# Computed transverse speed of sound and band gap across crystals that contain arsenic

This table covers 10 crystals that contain arsenic. It shows transverse speed of sound and band gap. Each value is a PBEsol result from Quantum ESPRESSO.

```
crystal             transverse speed of sound (km/s)  band gap (eV)
B12AsP (R3m)                                   7.583            2.5
BAsC2 (Pmm2)                                   6.444            0.0
InB3As4 (P-43m)                                3.457            0.0
BAsO4 (I-4)                                    3.389            4.4
Al2InAsP2 (I-4m2)                              3.234            1.4
Al3SbAsP (P3m1)                                3.218            0.4
Ga3As2N (Cmc2_1)                               3.093            0.7
Al2GaSbAs2 (I-4m2)                             2.850            0.9
GaIn3As3N (Pmm2)                               2.203            0.0
KSr2AsCl2 (P-6m2)                              2.018            0.6
```

B12AsP has the highest transverse speed of sound in the table, at 7.583 km/s. KSr2AsCl2 has the lowest transverse speed of sound, at 2.018 km/s. Knowing the transverse speed of sound of a crystal here does not help predict its band gap. Group the crystals by whether they contain boron. There are 4 that do, with a mean transverse speed of sound of 5.218 km/s. The others have a mean of 2.769 km/s.